The table covers 14 crystals of space group I4/mmm. Its columns give the mean nearest-neighbour distance and formation energy, computed with PBE in GPAW 26.7.0.

\begin{tabular}{lrr}
\hline
crystal & mean nearest-neighbour distance (Å) & formation energy (eV/atom) \\
\hline
CdCu2 & 2.6006 & 0.0400 \\
LaCu2Si2 & 2.5881 & -0.5900 \\
CoNi2Ge6 & 2.4661 & -0.1707 \\
CsRb3Br2Cl2 & 3.4484 & -1.9190 \\
Nb2S5 & 2.3336 & -0.5403 \\
Ba2Sb & 3.5789 & -0.8655 \\
Sc2InN3 & 2.2316 & -1.1243 \\
Mg2Bi & 3.2518 & -0.0463 \\
TiAl2W & 2.7586 & -0.2229 \\
ScAg2 & 2.9271 & -0.3223 \\
Cs2NaAuCl6 & 2.6956 & -1.3252 \\
Zr2N2O & 2.0417 & -2.1558 \\
Ta2WC3 & 2.2097 & -0.3649 \\
LaFe2Si2 & 2.4745 & -0.5967 \\
\hline
\end{tabular}

These crystals show no clear relation between mean nearest-neighbour distance and formation energy. The largest mean nearest-neighbour distance belongs to Ba2Sb, with 3.5789 Å. The smallest mean nearest-neighbour distance belongs to Zr2N2O, with 2.0417 Å.